**A survey of crystals that contain selenium: computed volume per atom and bulk modulus**

Gathered in the table are 10 crystals that contain selenium, together with their volume per atom and bulk modulus as calculated with SevenNet using SevenNet-0+D3(BJ).

| crystal | volume per atom (Å³) | bulk modulus (GPa) |
|---|---|---|
| WMoSe2S2 (P-6m2) | 18.62 | 59 |
| Sb4Te5Se (Cm) | 30.53 | 44 |
| BiSbTe2Se (P2_1/m) | 30.87 | 39 |
| Zn5SeS4 (Imm2) | 20.11 | 74 |
| GaTlSeS (P3m1) | 25.27 | 37 |
| P2Se3 (P2_1/c) | 24.16 | 19 |
| Sb2SeSI2 (Pmc2_1) | 30.10 | 20 |
| ZrSe2 (CdI2 type) | 24.24 | 34 |
| CdHg5Se5S (Pm) | 28.72 | 41 |
| GaInTeSe (P3m1) | 29.62 | 25 |

WMoSe2S2 has the smallest volume per atom in the table, 18.62 Å³, whereas that of BiSbTe2Se, 30.87 Å³, is the largest. The bulk moduli do not follow the volumes per atom in any recognisable way across these crystals. A mean volume per atom of 30.50 Å³ is found for the 3 crystals that contain antimony, whereas the others reach an average of 24.39 Å³.